Calculated density, mean nearest-neighbour distance and band gap of crystals of three elements

For 8 crystals of three elements, we worked out the density, mean nearest-neighbour distance and band gap. The method was SCAN, and the program was VASP 6.6.1. The table shows the values. The mean atomic mass follows from the formula alone. It is not a result of the calculations.

| crystal | structure | mean atomic mass (u) | density (g/cm³) | mean nearest-neighbour distance (Å) | band gap (eV) |
|---|---|---|---|---|---|
| YPtSb | half-Heusler | 135.2 | 9.7 | 2.83 | 0.19 |
| Cd4Te3S | P-43m | 108.1 | 5.6 | 2.68 | 0.87 |
| Ca2SbI | P3m1 | 82.2 | 3.5 | 3.11 | 1.92 |
| In2PN | P-4m2 | 68.7 | 5.7 | 2.30 | 0.00 |
| Al2SbAs | R3m | 62.7 | 4.0 | 2.51 | 0.80 |
| Al8Co3Ru5 | Pmmm | 56.1 | 7.5 | 2.51 | 0.00 |
| Sr2ZnN2 | I4/mmm | 53.7 | 4.7 | 2.11 | 1.12 |
| AlSbP2 | R3m | 52.7 | 3.3 | 2.42 | 0.00 |

In the table, the mean nearest-neighbour distance ranges from 2.11 Å for Sr2ZnN2 to 3.11 Å for Ca2SbI. So Ca2SbI has the largest mean nearest-neighbour distance and Sr2ZnN2 the smallest mean nearest-neighbour distance. There is a trend in the table. Crystals with a larger mean nearest-neighbour distance tend to have a higher mean atomic mass. Al8Co3Ru5 does not fit the trend when compared with In2PN. It has the larger mean nearest-neighbour distance of the two (2.51 Å and 2.30 Å). However, its mean atomic mass is lower (56.1 u and 68.7 u).